The following table gathers calculated maximum atomic spin moment and density of states near the Fermi level for 7 point defects in crystals that contain carbon. The calculations were performed in SIESTA at the PBEsol level. The crystal structures had previously been relaxed with PBE.

```
crystal     crystal structure                            defect  max. spin moment of an atom (μB)  DOS within 0.4 eV of the Fermi level (states/eV per atom)
Ti4AlCdC2               P-6m2        Fe-doped, cell of 32 atoms                              2.72                                                        0.7
NbCrC2                   R-3m  O interstitial, cell of 29 atoms                              1.53                                                        0.5
ZrWC                     P3m1        Mn-doped, cell of 27 atoms                              2.52                                                        0.5
VSiC2                    P3m1                           5.56% P                              0.00                                                        0.5
Ti3Al2W3C4              P-3m1                          16.7% Fe                              2.76                                                        0.4
ZrTaC2                 P4/mmm        Mn-doped, cell of 32 atoms                              3.08                                                        0.3
LiBC5                    Amm2                          16.7% Ni                              0.41                                                        0.1
```

The density of states near the Fermi level does not appear to follow the maximum atomic spin moment in any consistent way here. Consider Fe-doped Ti4AlCdC2 and Ti3Al2W3C4 with 16.7% Fe. Their maximum atomic spin moments are nearly equal, 2.72 μB against 2.76 μB, whereas their densities of states near the Fermi level, 0.7 states/eV per atom against 0.4 states/eV per atom, are not.